Density and mean nearest-neighbour distance of crystals that contain zinc

The following table gives density and mean nearest-neighbour distance for 9 crystals that contain zinc, as calculated by UPET at the PET-OMAD-S level. The mean atomic mass is not a calculated result. It follows from the chemical formula.

| crystal | structure | density (g/cm³) | mean atomic mass (u) | mean nearest-neighbour distance (Å) |
|---|---|---|---|---|
| ZnAuPt4 | P-6 | 19.128 | 173.78 | 2.73 |
| Hf4ZnGa6Ag | C2/m | 10.936 | 108.80 | 2.71 |
| LiZnAuSn | F-43m | 9.433 | 97.00 | 2.81 |
| ZnSnO3 | R3c | 6.830 | 46.42 | 2.01 |
| ZnSnN2 | Pna2_1 | 6.567 | 53.03 | 2.04 |
| ZnGeAs2 | Aem2 | 5.309 | 71.96 | 2.42 |
| ZnCd4SeS4 | Cm | 4.972 | 72.22 | 2.46 |
| Zn2Si2As3P | C2 | 4.446 | 55.33 | 2.32 |
| Mg3Zn3Se5S | Cm | 4.081 | 58.00 | 2.44 |

The largest value of mean nearest-neighbour distance belongs to LiZnAuSn (2.81 Å), the smallest to ZnSnO3 (2.01 Å). In most cases, the higher the mean atomic mass, the larger the mean nearest-neighbour distance. The tendency does not hold for ZnAuPt4 compared with LiZnAuSn. Although ZnAuPt4 has the higher mean atomic mass (173.78 u, against 97.00 u for LiZnAuSn), its mean nearest-neighbour distance of 2.73 Å is smaller than the 2.81 Å of LiZnAuSn.